**Computed mean nearest-neighbour distance and density of crystals that contain antimony**

UPET calculations with PET-OMat-S give the mean nearest-neighbour distance and density of the 16 crystals that contain antimony listed here. The mean atomic mass is not a calculated result but follows from the formula.

\begin{tabular}{lrrr}
\hline
crystal & mean nearest-neighbour distance (Å) & density (g/cm³) & mean atomic mass (u) \\
\hline
Ta2Ge2BiSb (P4mm) & 2.80 & 11.517 & 139.7 \\
Fe2Sb (P4/nmm) & 2.55 & 8.206 & 77.8 \\
Ta3SbO10 (Pmm2) & 1.94 & 7.635 & 58.9 \\
GdSb (rock salt) & 3.14 & 7.481 & 139.5 \\
InSb (rock salt) & 3.07 & 6.762 & 118.3 \\
InSb (NiAs type) & 3.10 & 6.634 & 118.3 \\
GaSb (Immm) & 2.89 & 6.596 & 95.7 \\
In3SbN2 (P3m1) & 2.40 & 6.507 & 82.4 \\
V6AlSb (Pm-3) & 2.43 & 6.481 & 56.8 \\
AlIn3Sb4 (Pm-3m) & 3.03 & 6.400 & 107.3 \\
Sb8TeSe3 (P3m1) & 2.94 & 6.216 & 111.5 \\
GaSb (R-3m) & 2.61 & 5.222 & 95.7 \\
FeSb2S4 (Pnma) & 2.37 & 4.970 & 61.1 \\
Al2GaSb3 (Imm2) & 2.69 & 4.486 & 81.5 \\
Al3Sb2As (Cc) & 2.56 & 3.976 & 66.6 \\
Mg6CuSb (Amm2) & 2.87 & 3.187 & 41.4 \\
\hline
\end{tabular}

The mean nearest-neighbour distance is largest for GdSb, at 3.14 Å, and smallest for Ta3SbO10, at 1.94 Å. A larger mean nearest-neighbour distance tends to go with a higher mean atomic mass. Mg6CuSb and In3SbN2 run against this trend. The mean nearest-neighbour distance of Mg6CuSb is larger (2.87 Å against 2.40 Å), but its mean atomic mass is lower (41.4 u against 82.4 u). Similar mean nearest-neighbour distance (2.89 Å for GaSb (Immm), 2.87 Å for Mg6CuSb) does not imply similar mean atomic mass here: 95.7 u against 41.4 u.